# Calculated change in volume per atom, maximum atomic spin moment, distance to the site's neighbours and density of states near the Fermi level for point defects in crystals that contain cobalt

The table lists the change in volume per atom, maximum atomic spin moment, distance to the site's neighbours and density of states near the Fermi level of 14 point defects in crystals that contain cobalt, all calculated with r2SCAN in the unnamed code.

\begin{tabular}{lrrrrrr}
\hline
crystal & crystal structure & defect & change in volume (\%) & max. spin moment of an atom (μB) & mean distance to neighbours (Å) & DOS within 0.4 eV of the Fermi level (states/eV per atom) \\
\hline
FeCo2Si & Heusler & Mn-doped, cell of 32 atoms & -0.35 & 3.1 & 2.410 & 0.230 \\
Fe2Co3Ge & P-3m1 & Cr-doped, cell of 36 atoms & -0.04 & 3.2 & 2.525 & 0.267 \\
Al4CoNi3 & P4/mmm & Au-doped, cell of 64 atoms & 1.25 & 1.2 & 2.585 & 0.381 \\
MnCo2Ge & Heusler & Cu-doped, cell of 32 atoms & 0.55 & 3.3 & 2.424 & 0.388 \\
FeCo2Ge & Heusler & 25\% Ni & -0.66 & 3.1 & 2.458 & 0.439 \\
CoSi & CsCl type & 12.5\% Zn & 2.85 & 0.8 & 2.476 & 0.506 \\
GaFeCo2 & Heusler & Cd-doped, cell of 32 atoms & 1.77 & 3.0 & 2.539 & 0.532 \\
Fe2CoGe & F-43m & Si-doped, cell of 32 atoms & -0.75 & 2.9 & 2.423 & 0.608 \\
MnCo2Sn & Heusler & 25\% Ga & -3.11 & 3.6 & 2.484 & 0.646 \\
Co2B & I4/mcm & 12.5\% P & 2.87 & 1.5 & 2.203 & 0.700 \\
Co & fcc & Fe-doped, cell of 27 atoms & 0.35 & 2.9 & 2.503 & 0.722 \\
MnGaCo2 & Heusler & Al-doped, cell of 32 atoms & -0.08 & 3.0 & 2.452 & 0.781 \\
FeCo4Ni4 & I4/mmm & Pt-doped, cell of 27 atoms & 2.11 & 3.0 & 2.535 & 0.935 \\
TaCo2 & cubic Laves & Ru-doped, cell of 24 atoms & 1.43 & 1.6 & 2.457 & 1.014 \\
\hline
\end{tabular}

The distance to the site's neighbours is largest for Au-doped Al4CoNi3 and smallest for Co2B with 12.5% P: 2.585 Å against 2.203 Å. The change in volume per atom does not follow the distance to the site's neighbours in any clear way across these crystals.